## Crystals that contain tin, refractive index, static permittivity and Young's modulus

Calculated values, PBEsol in VASP: refractive index, static permittivity and Young's modulus for 12 crystals that contain tin, one row per crystal.

| crystal | structure | long-wavelength refractive index | static relative permittivity | Young's modulus (GPa) |
|---|---|---|---|---|
| Mg4GeSnO8 | P2/m | 1.884 | 12.03 | 225 |
| Sr6SnO8 | Fm-3m | 1.911 | 13.19 | 136 |
| SiGeSn2O8 | Cmm2 | 2.082 | 14.43 | 297 |
| Cs2SnBr3Cl3 | Fmm2 | 1.811 | 6.73 | 16 |
| HfGe2SnO8 | Cmm2 | 2.149 | 18.20 | 283 |
| Si2GeSnO8 | C2/m | 1.996 | 13.17 | 367 |
| SnSiO4 | P2_1 | 1.772 | 8.55 | 57 |
| SiGeSn2O8 | I-4m2 | 2.053 | 14.08 | 214 |
| SiGe2SnO8 | C2 | 1.718 | 5.76 | 40 |
| SiSnC2 | P3m1 | 2.893 | 12.04 | 285 |
| Si4SnC5 | I-4 | 2.791 | 11.37 | 380 |
| SiSnC2 | P-4m2 | 2.916 | 12.34 | 297 |

The Young's modulus runs from 16 GPa for Cs2SnBr3Cl3 up to 380 GPa for Si4SnC5. The Young's modulus and the refractive index tend to rise together in this table, although a few rows break the pattern.

I note Si2GeSnO8 as an exception. Against HfGe2SnO8, it has the higher Young's modulus (367 GPa against 283 GPa), while its refractive index is lower (1.996 against 2.149). Si4SnC5 and SiSnC2 (P-4m2) likewise do not fit. I get a higher Young's modulus for Si4SnC5 (380 GPa) than for SiSnC2 (P-4m2) (297 GPa), and still the refractive index of Si4SnC5 (2.791) is lower than that of SiSnC2 (P-4m2) (2.916). Taking only the 3 crystals that contain carbon, I get a mean Young's modulus of 321 GPa. The others give 182 GPa. HfGe2SnO8 and SiSnC2 (P3m1) have nearly the same Young's modulus (283 GPa and 285 GPa), but clearly different refractive indices (2.149 and 2.893).